This entry collects density of states near the Fermi level and volume per atom of 15 crystals that contain phosphorus. We calculated everything with PBE+D3(BJ), using VASP. The column for mean atomic mass is just taken from the formula, no calculation involved.

| crystal | mean atomic mass (u) | DOS within 0.2 eV of the Fermi level (states/eV per atom) | volume per atom (Å³) |
|---|---|---|---|
| Hg6BiP (P-6m2) | 180 | 0.483 | 23.98 |
| Hg2PI (P3m1) | 140 | 0.065 | 31.85 |
| AuSbPI (P3m1) | 119 | 0.523 | 27.58 |
| TaSbP2I2 (P-6m2) | 103 | 0.452 | 26.51 |
| HfSnP2I2 (Pm) | 102 | 0.324 | 27.58 |
| Ba2P (R-3m) | 102 | 0.619 | 47.64 |
| AuSbPCl (P3m1) | 96 | 0.370 | 23.93 |
| ScIn2BiP2 (P-6m2) | 91 | 0.600 | 29.47 |
| MoPI (P-6m2) | 85 | 0.691 | 19.69 |
| HfSnP2Cl2 (Pm) | 72 | 0.420 | 21.84 |
| Cu3SbP (Pmm2) | 69 | 0.342 | 16.42 |
| NbPCl (P3m1) | 53 | 0.759 | 18.78 |
| MgCuPBr (R3m) | 50 | 0.290 | 19.91 |
| Ag2PS4N (Cm) | 49 | 0.395 | 18.61 |
| Ca2P (R-3m) | 37 | 0.687 | 32.75 |

Sorting by mean atomic mass leaves the density of states near the Fermi level column without any clear trend.